Calculated formation energy, volume per atom and net spin moment per atom for crystals of three elements

Here are 10 crystals of three elements. The columns show formation energy, volume per atom and net spin moment per atom. These are calculated values. The method is PBE, and the program is VASP. The atomic mass values are not results of the calculations. They follow from the composition in the formula.

| crystal | structure | formation energy (eV/atom) | volume per atom (Å³) | net moment per atom (μB) | mean atomic mass (u) |
|---|---|---|---|---|---|
| LaMn2Rh | Ama2 | -0.12 | 18.48 | 0.00 | 87.9 |
| YNi3Sn2 | P-62m | -0.45 | 17.58 | 0.00 | 83.7 |
| Co2ReSi7 | Cmcm | -0.27 | 13.52 | 0.00 | 50.1 |
| Zr5Ni3B | P6_3/mcm | -0.35 | 16.79 | 0.00 | 71.4 |
| Ga3Ni5Pb2 | Cmcm | -0.13 | 15.34 | 0.00 | 91.7 |
| Ni2AgSn2 | I4_1/amd | 0.20 | 18.64 | 0.00 | 92.5 |
| LaFeSb3 | Pbcm | -0.52 | 24.73 | 0.28 | 112.0 |
| LaCrGa4 | Pmma | -0.32 | 19.36 | 0.39 | 78.3 |
| Y3Mn8B6 | Fmmm | -0.33 | 12.10 | 0.77 | 45.4 |
| CdFe3Sn | R3m | 0.15 | 16.12 | 1.29 | 79.7 |

Among these crystals, Ni2AgSn2 has the highest formation energy. LaFeSb3 has the lowest one. There is no clear trend between the volume per atom and the formation energy. High and low values are mixed. Group the crystals by whether they contain tin. The 3 that do average -0.03 eV/atom in formation energy. The others average -0.29 eV/atom.